**Values of distance to the site's neighbours, gap between filled and empty levels and change in volume per atom for point defects in crystals that contain oxygen**

The table lists the distance to the site's neighbours, gap between filled and empty levels and change in volume per atom of 8 point defects in crystals that contain oxygen, calculated with PBEsol in the unnamed plane-wave code.

```
crystal,crystal structure,defect,mean distance to neighbours (Å),gap between filled and empty levels (eV),change in volume (%)
Sr3SiO,Imma,"Ge-doped, cell of 40 atoms",3.5434,0.09,0.10
GeTe2O6,P2_1/c,"Cl-doped, cell of 36 atoms",2.6105,0.63,3.89
CaMo2PbO8,I-4,12.5% Cl,2.4217,0.24,9.97
MgAl2O4,spinel,3.12% Se,2.3675,3.70,2.67
TiZnO3,R-3,25% Cd,2.2717,3.08,3.48
Ga4CdO7,C2/c,"Hg-doped, cell of 24 atoms",2.1713,0.16,2.02
Li2FeCoO4,R-3m,"Mg-doped, cell of 32 atoms",2.0376,0.00,2.43
GaInO3,R3,12.5% Zn,1.9142,0.00,-1.43
```

The gap between filled and empty levels and the change in volume per atom tend to increase together across the table. A counterexample is MgAl2O4 with 3.12% Se, whose gap between filled and empty levels of 3.70 eV is larger than the 0.24 eV of CaMo2PbO8 with 12.5% Cl, while its change in volume per atom, 2.67 %, is smaller than the 9.97 % found for CaMo2PbO8 with 12.5% Cl.